Poisson's ratio, elastic constant C44 and bulk modulus across crystals of space group R3m

Each row is one of 9 crystals of space group R3m, with its calculated Poisson's ratio, elastic constant C44 and bulk modulus. The method was GFN1-xTB, and the program was tblite.

| crystal | Poisson's ratio | C44 (GPa) | bulk modulus (GPa) |
|---|---|---|---|
| AlB4N5 | 0.2088 | 172.18 | 292.0 |
| B5SbAs2P2 | 0.1897 | 103.79 | 150.7 |
| TiSi3C4 | 0.2910 | 64.61 | 190.6 |
| Al4AsP3 | 0.2806 | 30.89 | 69.0 |
| Al2GaIn2P5 | 0.3027 | 27.39 | 69.5 |
| Si3Ge5Sn2 | 0.3072 | 25.64 | 68.3 |
| Al4Ga3As7 | 0.3005 | 25.60 | 62.5 |
| AlIn6As2P5 | 0.3486 | 19.62 | 63.2 |
| Al2In3As3P2 | 0.3605 | 15.53 | 62.3 |

AlB4N5 has the highest elastic constant C44 in the table, 172.18 GPa. Al2In3As3P2 has the lowest elastic constant C44, 15.53 GPa. Crystals with a higher elastic constant C44 tend to have a higher bulk modulus. Compare B5SbAs2P2 with TiSi3C4. The elastic constant C44 is 103.79 GPa for B5SbAs2P2 and 64.61 GPa for TiSi3C4. The bulk modulus is 150.7 GPa and 190.6 GPa. So B5SbAs2P2 has the higher elastic constant C44 and yet the lower bulk modulus. The 3 crystals that contain indium have a mean elastic constant C44 of 20.85 GPa. The others average 70.45 GPa.

Some of these crystals exist only on paper. Calculations of this kind do not show which ones can be made.